Calculated transverse speed of sound, Young's modulus and longitudinal speed of sound of crystals of three elements

For each of 11 crystals of three elements, transverse speed of sound, Young's modulus and longitudinal speed of sound are given. These were obtained with SevenNet-l3i5, run in SevenNet.

| crystal | structure | transverse speed of sound (km/s) | Young's modulus (GPa) | longitudinal speed of sound (km/s) |
|---|---|---|---|---|
| TiCo6Si6 | P6/mmm | 3.8 | 233 | 7.30 |
| TiSiO4 | R-3m | 3.7 | 71 | 8.72 |
| CoNiB2 | P2_1/m | 3.5 | 239 | 7.53 |
| AlGaO3 | cubic perovskite | 3.1 | 126 | 7.10 |
| TiSiO4 | P2 | 2.8 | 50 | 6.11 |
| Al7Co4Rh3 | P3m1 | 2.7 | 124 | 5.76 |
| HfGeS4 | I4_1/a | 2.4 | 84 | 5.04 |
| GeSb2O6 | R3 | 2.3 | 76 | 4.32 |
| Eu3Te2S | P-3m1 | 1.8 | 51 | 3.02 |
| K3TlCl4 | Pm-3m | 1.7 | 22 | 3.12 |
| CdHg4S5 | Imm2 | 1.5 | 39 | 3.24 |

A tendency is seen: as the transverse speed of sound rises, the longitudinal speed of sound mostly rises with it. Compare Eu3Te2S (transverse speed of sound 1.8 km/s, longitudinal speed of sound 3.02 km/s) with CdHg4S5 (transverse speed of sound 1.5 km/s, longitudinal speed of sound 3.24 km/s). Eu3Te2S has the higher transverse speed of sound, yet the lower longitudinal speed of sound.